What follows is a table of net spin moments per atom for 9 crystals that contain lithium, computed with GPAW at the LDA level. The calculations start from crystal structures that had previously been relaxed with PBE. The mean atomic mass is included for reference and comes from the formula, not from the calculations.

| crystal | structure | net moment per atom (μB) | mean atomic mass (u) |
|---|---|---|---|
| Li2MnCoAs2 | P-4m2 | 0.2 | 46.27 |
| LiMn2S4 | spinel | 0.7 | 35.01 |
| LiMn | CsCl type | 0.0 | 30.94 |
| LiMn2Se4 | spinel | 0.9 | 61.81 |
| Li2MnCl4 | I4/mmm | 0.0 | 30.09 |
| LiMn2Te4 | spinel | 1.0 | 89.60 |
| Li2FeTe2 | P-4m2 | 0.8 | 64.98 |
| Li4Fe3MoP4 | Amm2 | 0.2 | 34.60 |
| Li2FeOsN6 | R-3 | 0.0 | 34.40 |

As a rule, though not without exceptions, the crystals whose net spin moment per atom is larger are also those whose mean atomic mass is higher. An example that runs the other way is LiMn2S4, whose net spin moment per atom of 0.7 μB is larger than the 0.2 μB of Li2MnCoAs2, while its mean atomic mass, 35.01 u, is lower than the 46.27 u found for Li2MnCoAs2. The net spin moment per atom increases throughout the series LiMn2S4 0.7 μB, LiMn2Se4 0.9 μB, LiMn2Te4 1.0 μB, in which only one element changes, going down its group.